## The formation energy and lattice parameter a of crystals of the Cu3Au type

In the table, 9 crystals of the Cu3Au type appear with their formation energy and lattice parameter a. Each value was calculated with PET-OMAD-S in UPET 0.3.1.

| crystal | formation energy (eV/atom) | a (Å) |
|---|---|---|
| V3Pt | -0.24 | 3.782 |
| V3Au | 0.03 | 3.818 |
| TiPt3 | -0.88 | 3.897 |
| AlAu3 | -0.21 | 4.036 |
| GaAu3 | -0.06 | 4.058 |
| InAu3 | -0.10 | 4.156 |
| Zn3Sb | 0.16 | 4.158 |
| CaLi3 | 0.05 | 4.713 |
| SrLa3 | 0.15 | 5.308 |

As a rule, though not without exceptions, the crystals with the higher formation energy were also those with the larger lattice parameter a. For V3Au compared with AlAu3, the tendency was reversed. The formation energy was 0.03 eV/atom against -0.21 eV/atom, while the lattice parameter a was 3.818 Å against 4.036 Å, so V3Au had the higher formation energy and still the smaller lattice parameter a.

The formation energy was highest for Zn3Sb and lowest for TiPt3, with values of 0.16 eV/atom and -0.88 eV/atom. The values AlAu3 -0.21 eV/atom, GaAu3 -0.06 eV/atom, InAu3 -0.10 eV/atom showed that the formation energy did not simply rise or fall as one element was taken further down its group.